Distance to the site's neighbours, density of states near the Fermi level and change in volume per atom of point defects in crystals that contain nitrogen

The table lists the distance to the site's neighbours, density of states near the Fermi level and change in volume per atom of 14 point defects in crystals that contain nitrogen, calculated with r2SCAN in VASP.

| crystal | crystal structure | defect | mean distance to neighbours (Å) | DOS within 0.4 eV of the Fermi level (states/eV per atom) | change in volume (%) |
|---|---|---|---|---|---|
| NbCrN | P4/nmm | W-doped, cell of 24 atoms | 2.1618 | 0.384 | -0.6 |
| HfTiN2 | Pmmn | Ge-doped, cell of 32 atoms | 2.2177 | 0.322 | 1.3 |
| YSc2N3 | P-3m1 | Al-doped, cell of 24 atoms | 2.2231 | 0.012 | -1.9 |
| GaIn3AsN3 | Pm | 16.7% Cd | 2.2311 | 0.086 | -0.9 |
| TaN | WC type | 25% Nb | 2.2360 | 0.053 | 0.1 |
| TaWCN | Pmm2 | 12.5% Nb | 2.2438 | 0.090 | 0.0 |
| ZrN | NiAs type | 5.56% Hf | 2.2666 | 0.257 | -0.3 |
| Zr2Hf2C3N | R-3m | Mo-doped, cell of 32 atoms | 2.2855 | 0.228 | -0.9 |
| Ta4N5 | I4/m | P-doped, cell of 36 atoms | 2.3056 | 0.212 | 2.9 |
| Zr2TaNb5N5 | Pmm2 | Sn-doped, cell of 26 atoms | 2.3347 | 0.537 | 1.6 |
| Hf3CN2 | P2/m | 25% O | 2.3495 | 0.267 | 0.3 |
| MoN | P6_3/mmc | 25% Na | 2.4279 | 0.179 | 4.1 |
| Zr2Hf2TiN5 | R3m | Pb-doped, cell of 40 atoms | 2.4378 | 0.305 | 2.5 |
| TaMoCN | P3m1 | 11.1% Sb | 2.4881 | 0.336 | 2.0 |

Distance to the site's neighbours and change in volume per atom tend to rise together, with a larger distance to the site's neighbours mostly paired with a larger change in volume per atom. Mo-doped Zr2Hf2C3N and Ge-doped HfTiN2 run against this: Mo-doped Zr2Hf2C3N has the larger distance to the site's neighbours (2.2855 Å against 2.2177 Å), yet its change in volume per atom is smaller (-0.9 % against 1.3 %). For Ge-doped HfTiN2, distance to the site's neighbours 2.2177 Å and change in volume per atom 1.3 %, for Al-doped YSc2N3, 2.2231 Å and -1.9 %: close in distance to the site's neighbours, clearly apart in change in volume per atom.